In the table, calculated values of the elastic constant C12, maximum zone-centre phonon frequency without LO shift and longitudinal speed of sound are given for 10 crystals of three elements. The calculations were performed with the unnamed plane-wave code at the r2SCAN+rVV10 level.

| crystal | C12 (GPa) | max. phonon at Γ, no LO shift (cm⁻¹) | longitudinal speed of sound (km/s) |
|---|---|---|---|
| Ge2SeS (R-3m) | 27.4 | 201.5 | 5.2 |
| AlRu2Mo (Heusler) | 218.3 | 322.8 | 6.5 |
| AlOs2Mo (Heusler) | 234.9 | 325.2 | 5.7 |
| BaPbO2 (R-3m) | 23.9 | 511.9 | 3.1 |
| MgPbO3 (R3c) | 108.5 | 592.0 | 5.5 |
| GaAlN2 (P3m1) | 139.3 | 723.5 | 8.8 |
| PbSb2O6 (R3) | 36.8 | 724.2 | 4.0 |
| Be3CoO4 (I-42m) | 156.3 | 782.7 | 9.4 |
| Lu2Hf2O7 (Fd-3m) | 112.7 | 816.7 | 5.8 |
| MgBe3O4 (I-42m) | 141.3 | 818.0 | 10.5 |

- Among the crystals listed, the elastic constant C12 is highest for AlOs2Mo, at 234.9 GPa, and lowest for BaPbO2, at 23.9 GPa.
- Crystals with a higher elastic constant C12 tend to have a higher longitudinal speed of sound as well.
- Not every pair fits. For AlOs2Mo the elastic constant C12 is 234.9 GPa and the longitudinal speed of sound is 5.7 km/s. For GaAlN2 they are 139.3 GPa and 8.8 km/s. The longitudinal speed of sound of AlOs2Mo is lower, although its elastic constant C12 is higher.
- The 3 crystals that contain aluminium have a mean elastic constant C12 of 197.5 GPa, while the mean for the others is 86.7 GPa.